The table lists the surface energy and work function of 12 films that contain copper. The values were calculated with r2SCAN in VASP 6.6.1.

```
crystal,crystal structure,film,surface energy (J/m²),work function (eV)
GaCuO2(10-10),R-3m,4.3 Å,2.020,5.523
Ga2Cu(001),P4/mmm,17.3 Å,1.109,4.800
NiCu2(110),fluorite,7.5 Å,1.443,4.774
Cu3Pd(311),Cu3Au type,4.4 Å,1.790,4.694
CuP2(110),P2_1/c,7.1 Å,0.801,4.686
AlCu3(100),Pmmn,4.2 Å,1.456,4.683
Cu2PdSn(010),P2_1/m,6.6 Å,1.056,4.668
Ni2Cu3(001),C2/m,3.9 Å,2.576,4.610
Cu2Pt(010),P2_1/m,6.8 Å,1.907,4.582
Cu2SnTe3(010),Imm2,19.3 Å,0.302,4.558
Cu3AuSn4(10-10),P-3m1,10.8 Å,0.800,4.466
Ni2Cu7(10-10),P-31m,15.0 Å,2.059,4.349
```

These crystals show no clear trend in the work function with the surface energy.